### Work function and density of states near the Fermi level across films that contain tungsten

This entry records work function and density of states near the Fermi level for 11 films that contain tungsten. None of the values are measured: each comes from a PBEsol calculation in Quantum ESPRESSO.

```
crystal,crystal structure,film,work function (eV),DOS within 0.2 eV of the Fermi level (states/eV per atom)
W3Mo2Si10(110),–,"11 Å, Mo at the surface",4.3,0.431
TaWN2(11-20),P-6m2,7.2 Å,4.6,0.438
Ta3W2N5(11-20),–,"7 Å, W at the surface",4.9,0.509
W4Mo(0001),R-3m,13.7 Å,4.3,0.562
NiW(110),–,"9 Å, W at the surface",4.5,0.903
Nb2W(001),Fmmm,6.9 Å,4.6,0.976
Ta2W(010),Fmmm,9.2 Å,4.9,0.980
Ni5Pt2W3(110),–,"9 Å, Pt at the surface",5.1,0.999
NbWMo(100),Fmm2,7.9 Å,4.1,1.007
WMo(001),P2_1/m,5.1 Å,4.4,1.083
W3MoSi8(010),Immm,3.9 Å,4.5,1.161
```

No obvious pattern links the density of states near the Fermi level of these crystals to their work function. Of the crystals listed, Ni5Pt2W3(110) has the largest work function, at 5.1 eV, whilst NbWMo(100) has the smallest, at 4.1 eV.